Density and mean nearest-neighbour distance of crystals of space group I4/mmm

What follows are calculated density and mean nearest-neighbour distance for 10 crystals of space group I4/mmm. I did the calculations in MACE at the MACE-MPA-0 level. Keep in mind that the mean atomic mass is not a computed result. It is fixed by the composition.

| crystal | density (g/cm³) | mean nearest-neighbour distance (Å) | mean atomic mass (u) |
|---|---|---|---|
| Sr2HgN2 | 6.4 | 2.26 | 81 |
| SiPb2O4 | 8.9 | 2.04 | 72 |
| Co2Si2Ge | 5.9 | 2.40 | 49 |
| Cu3Pd | 9.5 | 2.63 | 74 |
| KLaBi | 5.3 | 3.49 | 129 |
| P2TeO2 | 5.0 | 2.28 | 44 |
| Fe2Pt | 12.7 | 2.53 | 102 |
| Ce2CoO4 | 7.2 | 2.09 | 58 |
| Ta2MoSi6 | 8.2 | 2.63 | 70 |
| Ba3Sn2Te7 | 5.5 | 3.08 | 129 |

I looked for a trend between density and mean nearest-neighbour distance, but the values look scattered.